## A data brief on crystals that contain aluminium: density and volume per atom

Listed here are 9 crystals that contain aluminium together with their density and volume per atom. The values come from PBEsol calculations run in SIESTA. Mean atomic masses are derived from the formulas and are not outputs of the calculations.

| crystal | density (g/cm³) | volume per atom (Å³) | mean atomic mass (u) |
|---|---|---|---|
| AlIn4Sb3P2 (R3m) | 5.03 | 30.2 | 91.35 |
| AlInAs2 (I-42d) | 4.69 | 25.8 | 72.91 |
| AlInAs2 (P3m1) | 4.71 | 25.7 | 72.91 |
| Al2SbP (R-3m) | 4.39 | 19.6 | 51.67 |
| Al2GaIn4BSb8 (Cm) | 5.34 | 30.5 | 97.99 |
| AlIn2Sb3 (P-3m1) | 6.54 | 26.3 | 103.65 |
| Al3Sb2N (P3m1) | 4.12 | 22.8 | 56.41 |
| Al6As4PN (Pmm2) | 3.48 | 20.1 | 42.21 |
| LaAl2SbO6 (R3) | 6.26 | 10.9 | 41.06 |

At 30.5 Å³, the volume per atom of Al2GaIn4BSb8 is the largest in the set. At the other end is LaAl2SbO6, with 10.9 Å³. In most cases, a crystal whose mean atomic mass is higher also has a larger volume per atom. Compare Al2SbP with Al6As4PN: the mean atomic mass is 51.67 u for Al2SbP and 42.21 u for Al6As4PN, so Al2SbP has the higher mean atomic mass. Its volume per atom, however, is smaller, 19.6 Å³ against 20.1 Å³. Taking only the 5 crystals that contain indium, the volume per atom averages 27.7 Å³. The remaining crystals average 18.4 Å³.